### Table of density of states near the Fermi level and outward shift of the neighbours for point defects in crystals that contain carbon

The table lists 13 point defects in crystals that contain carbon with their density of states near the Fermi level and outward shift of the neighbours. All values were calculated with PBE in VASP.

| crystal | crystal structure | defect | DOS within 0.4 eV of the Fermi level (states/eV per atom) | mean outward shift of neighbours (Å) |
|---|---|---|---|---|
| Ti4AlGaC2 | P-6m2 | Ti-on-Ga antisite, cell of 32 atoms | 0.540 | 0.008 |
| NbC | zinc blende | Nb vacancy, cell of 31 atoms | 0.443 | 0.190 |
| TiWC2 | R-3m | W-on-Ti antisite, cell of 28 atoms | 0.357 | 0.005 |
| Si5Ge2C3 | R3m | Ge-on-Si antisite (site 5 of 5), cell of 30 atoms | 0.220 | 0.071 |
| Si3C2 | R-3m | C-on-Si antisite (next to 1 C), cell of 40 atoms | 0.113 | -0.360 |
| Si7C | P-43m | Si-on-C antisite, cell of 32 atoms | 0.053 | 0.357 |
| TaC | P3m1 | C vacancy (site 1 of 5), cell of 29 atoms | 0.457 | -0.117 |
| ZrTiC2 | R-3m | Ti vacancy, cell of 27 atoms | 0.292 | 0.115 |
| Si2GeC | P3m1 | C-on-Si antisite (3-fold site), cell of 36 atoms | 0.237 | -0.335 |
| Si4GeC3 | P-43m | Si-on-Ge antisite, cell of 32 atoms | 0.101 | -0.022 |
| LaB4C2 | Amm2 | C vacancy, cell of 27 atoms | 0.149 | 0.028 |
| ZrHf2CN2 | P-3m1 | C-on-N antisite, cell of 24 atoms | 0.264 | -0.011 |
| HfTa2C3 | P-3m1 | Hf vacancy, cell of 23 atoms | 0.260 | 0.057 |

The largest outward shift of the neighbours in the table belongs to the Si-on-C antisite in Si7C, at 0.357 Å. The smallest belongs to the C-on-Si antisite in Si3C2, at -0.360 Å. In this table, the density of states near the Fermi level does not follow the outward shift of the neighbours in any clear way.